# Band gap on the k-point mesh and net spin moment per atom for crystals that contain manganese

Below are the band gap on the k-point mesh and net spin moment per atom of 9 crystals that contain manganese. These were computed, not measured. We used r2SCAN as run in VASP. The crystal structures had been relaxed with PBE+U before these calculations. Gaps under 0.1 eV are given as zero. These calculations did not show whether every crystal here can be made. Some exist only on paper.

```
crystal                gap on the k-point mesh (eV)  net moment per atom (μB)
MnCO3 (R-3c)                                    3.6                       0.0
Ba2MnZn2F10 (C2/m)                              3.1                       0.0
Na2MnZnF7 (Imma)                                0.6                       0.4
Cs2RbMn2F9 (P6_3/mmc)                           0.2                       0.6
YMn4Cu3O12 (Im-3)                               0.0                       0.8
Mn6FeSbO12 (Cm)                                 0.0                       1.4
RbMn3F10 (Pmma)                                 0.0                       0.9
MgV3Mn4O12 (R-3)                                0.0                       1.1
Mn3NiCu2O8 (R-3m)                               0.0                       0.8
```

A larger net spin moment per atom generally went with a smaller band gap on the k-point mesh. This was a tendency, not a strict rule.